For 15 crystals of space group F-43m, I give the minimum direct gap, mean nearest-neighbour distance and formation energy below. These are calculated values, obtained with PBE as implemented in CP2K.

| crystal | minimum direct gap (eV) | mean nearest-neighbour distance (Å) | formation energy (eV/atom) |
|---|---|---|---|
| ZrTiO4 | 3.882 | 1.8464 | −3.1110 |
| SrZrTiSnO6 | 2.405 | 2.1652 | −2.7338 |
| BaHfMoO6 | 1.272 | 2.0630 | −2.6975 |
| LaTiAlSnO6 | 2.244 | 2.0884 | −2.6871 |
| CaHfMoO6 | 1.257 | 2.0341 | −2.6666 |
| KLaMgWO6 | 2.838 | 2.1129 | −2.5800 |
| BaSrZrPbO6 | 2.048 | 2.2870 | −2.4570 |
| KLaMgMoO6 | 1.990 | 2.1173 | −2.4216 |
| CsRbHfCl6 | 4.298 | 2.7468 | −2.0802 |
| CsRbZrCl6 | 3.718 | 2.7719 | −2.0446 |
| CsRbTiCl6 | 2.241 | 2.6642 | −1.8824 |
| ZnSO4 | 3.954 | 1.5610 | −1.2362 |
| ZnCdRh4O8 | 0.729 | 2.0722 | −0.8453 |
| ZnTeO4 | 0.987 | 1.8720 | −0.5790 |
| MgZnAl4Te8 | 0.732 | 2.7736 | −0.5147 |

In this table, the formation energy and the mean nearest-neighbour distance show no clear relation. I see no consistent direction for the mean nearest-neighbour distance in the series CsRbTiCl6 2.6642 Å, CsRbZrCl6 2.7719 Å, CsRbHfCl6 2.7468 Å, where one element moves down its group. Of all entries, MgZnAl4Te8 shows the largest mean nearest-neighbour distance, 2.7736 Å. At the other end is ZnSO4, with 1.5610 Å.